# Computed work function, mean nearest-neighbour distance and surface energy for films that contain silver

This table covers 9 films that contain silver. For each crystal it gives the work function, mean nearest-neighbour distance and surface energy. The values come from calculations with PBEsol in the unnamed code.

```
crystal,crystal structure,film,work function (eV),mean nearest-neighbour distance (Å),surface energy (J/m²)
AgSi4(100),Fmmm,4.9 Å,4.64,2.43,0.445
SrAg2(110),Imma,10.1 Å,3.20,2.90,0.869
Al3Ag(11-20),P-6m2,13.0 Å,4.29,2.74,1.118
AlCoAgPt(110),F-43m,4.3 Å,4.69,2.54,1.465
ThAg2(11-20),P6/mmm,7.2 Å,3.84,2.91,1.498
Ag2O3(110),Fdd2,4.0 Å,6.20,1.98,1.504
Cu4Ag3Pt(11-20),R3m,5.4 Å,4.47,2.53,1.530
Ti3Ag(111),Cu3Au type,9.3 Å,4.26,2.79,1.896
AlAgO2(10-10),R-3m,6.7 Å,5.42,1.90,2.489
```

The largest work function in the table belongs to Ag2O3(110), at 6.20 eV. The smallest belongs to SrAg2(110), at 3.20 eV. Crystals with a larger mean nearest-neighbour distance mostly have a smaller work function. Not every pair follows the trend. For AlCoAgPt(110), the mean nearest-neighbour distance is 2.54 Å and the work function is 4.69 eV. For AgSi4(100), they are 2.43 Å and 4.64 eV. So AlCoAgPt(110) has the larger mean nearest-neighbour distance but the larger work function.